We calculated the maximum atomic spin moments of 8 crystals of four elements with PBE in PySCF. The results are collected in the table. The structures used here had been relaxed with PBEsol in a previous step. Only the chemical formula is needed for the mean atomic mass, so it is not a result of the calculations.

| crystal | mean atomic mass (u) | max. spin moment of an atom (μB) |
|---|---|---|
| EuIn2SiGe (I4mm) | 96 | 7.018 |
| Eu2CuAgAs2 (P-6m2) | 104 | 6.992 |
| KEuCu5Pd5 (Cmm2) | 87 | 6.947 |
| FeH4Cl2O2 (C2/m) | 18 | 3.689 |
| Eu2CuAgP2 (P-6m2) | 90 | 6.995 |
| Fe6Si3Ge2Sn (P3m1) | 57 | 1.317 |
| CoH4Cl2O2 (C2/m) | 18 | 2.609 |
| CuH4Cl2O2 (C2/m) | 19 | 0.665 |

In general, the mean atomic mass is higher where the maximum atomic spin moment is larger. FeH4Cl2O2 does not follow this tendency: its maximum atomic spin moment is larger than that of Fe6Si3Ge2Sn (3.689 μB compared with 1.317 μB), yet its mean atomic mass is lower (18 u compared with 57 u). Averaged over the 4 crystals that contain europium, the maximum atomic spin moment is 6.988 μB, compared with 2.070 μB for the rest.